# Calculated values of mean nearest-neighbour distance, density of states near the Fermi level and lattice parameter b for crystals of space group Pm that contain germanium

Calculations with PBEsol in CP2K were made for 11 crystals of space group Pm that contain germanium, and the mean nearest-neighbour distance, density of states near the Fermi level and lattice parameter b obtained from them are listed below.

\begin{tabular}{lrrr}
\hline
crystal & mean nearest-neighbour distance (Å) & DOS within 0.2 eV of the Fermi level (states/eV per atom) & b (Å) \\
\hline
CoPt3Si3Ge & 2.3707 & 0.281 & 3.56 \\
Pt4SiGe3 & 2.4776 & 0.247 & 3.71 \\
SiGe4Sn2Pb & 2.5777 & 0.110 & 4.30 \\
Hf2Ni2Si3Ge & 2.4409 & 0.497 & 2.97 \\
Pd2Pt2Si3Ge & 2.4384 & 0.245 & 3.58 \\
CoRu3Si2Ge2 & 2.4125 & 0.669 & 2.99 \\
Ni3PtSiGe3 & 2.3655 & 0.327 & 3.51 \\
Ir4Si3Ge & 2.4278 & 0.494 & 3.36 \\
Ti3WSi2Ge2 & 2.6232 & 0.548 & 3.02 \\
Zr2Ni2Si3Ge & 2.4494 & 0.555 & 2.95 \\
Ti2Ni2Si3Ge & 2.4068 & 0.574 & 2.86 \\
\hline
\end{tabular}

Of all the crystals listed, SiGe4Sn2Pb had the largest lattice parameter b and Ti2Ni2Si3Ge the smallest. Where the lattice parameter b was larger, the density of states near the Fermi level was mostly lower. An exception was found in CoRu3Si2Ge2 and Zr2Ni2Si3Ge. Although the lattice parameter b was larger for CoRu3Si2Ge2 (2.99 Å) than for Zr2Ni2Si3Ge (2.95 Å), the density of states near the Fermi level of CoRu3Si2Ge2 was higher: 0.669 states/eV per atom against 0.555 states/eV per atom. Averaged over the 4 crystals that contain nickel, the lattice parameter b came to 3.07 Å, against 3.50 Å for the remaining crystals. The lattice parameter b increased step by step along the series Ti2Ni2Si3Ge 2.86 Å, Zr2Ni2Si3Ge 2.95 Å, Hf2Ni2Si3Ge 2.97 Å, in which one element moved down its group and nothing else changed.